We look at 9 crystals of space group C2/m that contain lead in this table. The columns hold the mean nearest-neighbour distance, band gap and density. Every value was calculated with VASP using PBEsol.

\begin{tabular}{lrrr}
\hline
crystal & mean nearest-neighbour distance (Å) & band gap (eV) & density (g/cm³) \\
\hline
Y2AlSi2Pb & 2.782 & 0.00 & 6.074 \\
Ag2SnPbS4 & 2.671 & 0.00 & 6.891 \\
Ge5Pb & 2.513 & 0.00 & 6.147 \\
CdPbTe2 & 3.072 & 0.00 & 7.939 \\
Pb10SeS9 & 2.942 & 0.18 & 7.803 \\
Pb4TeSeS2 & 3.004 & 0.32 & 8.106 \\
Cd2Pb3Se5 & 2.839 & 0.32 & 7.927 \\
CdPbS2 & 2.695 & 0.52 & 7.021 \\
ZnPb2O3 & 2.101 & 1.79 & 7.717 \\
\hline
\end{tabular}

Now compare density and mean nearest-neighbour distance. Crystals with a higher density mostly have a larger mean nearest-neighbour distance as well. This is a tendency, not a strict rule. Not every pair follows the trend. For ZnPb2O3 the density is 7.717 g/cm³ and the mean nearest-neighbour distance is 2.101 Å. For Y2AlSi2Pb they are 6.074 g/cm³ and 2.782 Å. So ZnPb2O3 has the higher density, but its mean nearest-neighbour distance is smaller. In this set, CdPbTe2 has the largest mean nearest-neighbour distance: 3.072 Å. ZnPb2O3 lies at the other end, with 2.101 Å.

Keep in mind that PBEsol tends to give band gaps smaller than measured values.